For each of 7 crystals of space group I4/mmm, the table gives the volume per atom and density as calculated with PBE in the unnamed plane-wave code.

```
crystal  volume per atom (Å³)  density (g/cm³)
Li2B2C                   8.24             1.91
AlC2                     9.50             2.97
NiSi2                   13.47             4.72
NbP3                    14.84             5.20
TlH2                    17.19             6.65
Hg2Si                   22.37            10.62
AgOs2                   18.20            14.85
```

Extremes of volume per atom: maximum 22.37 Å³ (Hg2Si), minimum 8.24 Å³ (Li2B2C). A higher density mostly goes with a larger volume per atom in these crystals. A deviation: AgOs2 has density 14.85 g/cm³ and volume per atom 18.20 Å³, while Hg2Si has density 10.62 g/cm³ and volume per atom 22.37 Å³. Although the density of AgOs2 is higher, its volume per atom is smaller. The density of a crystal is the mean atomic mass over the volume per atom. For mass in u and volume in Å³, the factor 1.6605 converts the quotient to g/cm³.